Distance to the site's neighbours and change in volume per atom for a set of point defects in crystals that contain nitrogen

For 19 point defects in crystals that contain nitrogen, distance to the site's neighbours and change in volume per atom were computed at the PBEsol level using VASP 6.6.1 and are summarized in the table.

\begin{tabular}{lrrrr}
\hline
crystal & crystal structure & defect & mean distance to neighbours (Å) & change in volume (\%) \\
\hline
Hf4CN3 & Cmmm & B-doped, cell of 32 atoms & 2.29 & 1.1 \\
Mg2MoN2Cl & P-6m2 & W-doped, cell of 24 atoms & 2.18 & 0.0 \\
Si3N4 & P6\_3/m & 12.5\% O & 1.82 & 2.6 \\
Si2GeSn3N8 & Imm2 & Sb-doped, cell of 28 atoms & 2.09 & 1.0 \\
Si2Ge3SnN8 & Pm & 16.7\% Al & 1.88 & 0.7 \\
GaB2N3 & Imm2 & C-doped, cell of 30 atoms & 1.62 & 0.8 \\
Hf2Ti3N5 & C2/m & 25\% Zr & 2.22 & 0.4 \\
InN & wurtzite & Mo-doped, cell of 36 atoms & 1.94 & 0.1 \\
KLiSnN2 & P-4m2 & 25\% In & 2.16 & 1.4 \\
AlGa3P2N2 & P3m1 & Pb-doped, cell of 32 atoms & 2.36 & 3.9 \\
Ga4As3N & Cm & 8.33\% Ge & 2.45 & -0.1 \\
Sc3InN4 & P4/mmm & Pb-doped, cell of 32 atoms & 2.35 & 1.6 \\
Pt2NCl & P-4m2 & S-doped, cell of 32 atoms & 2.34 & -0.6 \\
Zr2HfN3 & P-3m1 & Ta-doped, cell of 24 atoms & 2.23 & -1.1 \\
HfTaNb2N4 & P3m1 & S-doped, cell of 32 atoms & 2.35 & 2.9 \\
TaNbN2 & P-6m2 & W-doped, cell of 48 atoms & 2.19 & -0.3 \\
Sc3AlN4 & Cmmm & 6.25\% C & 2.21 & 0.8 \\
TaNbVN3 & Amm2 & 16.7\% C & 2.16 & 0.8 \\
ZrHf5N6 & C2/m & 16.7\% Se & 2.57 & 11.0 \\
\hline
\end{tabular}

The change in volume per atom ranges from -1.1 % for Ta-doped Zr2HfN3 to 11.0 % for ZrHf5N6 with 16.7% Se. Change in volume per atom and distance to the site's neighbours show no systematic correlation here.